Calculated electron affinity, minimum direct gap and ionisation energy of films that contain lithium

Using VASP 6.6.1 at the PBEsol level, we obtain the electron affinity, minimum direct gap and ionisation energy of 6 films that contain lithium, listed in the table.

```
crystal,crystal structure,film,electron affinity (eV),minimum direct gap (eV),ionisation energy (eV)
Li3N(10-10),P6/mmm,12.5 Å,1.90,1.13,2.82
Li2SnN2(10-11),P-3m1,7.5 Å,2.12,0.88,2.98
NaLiGa2Te4(100),I-4,6.8 Å,3.77,1.35,5.12
LiInS2(11-20),R3m,3.8 Å,3.40,3.23,6.42
Li2PtF6(001),P4_2/mnm,4.6 Å,4.36,2.35,6.71
Li2NbSbO6(010),Amm2,13.3 Å,6.04,1.67,7.67
```

The table shows a tendency for the minimum direct gap to increase with the ionisation energy. A comparison of Li2NbSbO6(010) and LiInS2(11-20) runs against this tendency. Li2NbSbO6(010) has the higher ionisation energy of the two (7.67 eV against 6.42 eV), while its minimum direct gap (1.67 eV) is smaller than that of LiInS2(11-20) (3.23 eV). LiInS2(11-20) gives the largest minimum direct gap, 3.23 eV. At the other end, Li2SnN2(10-11) gives 0.88 eV.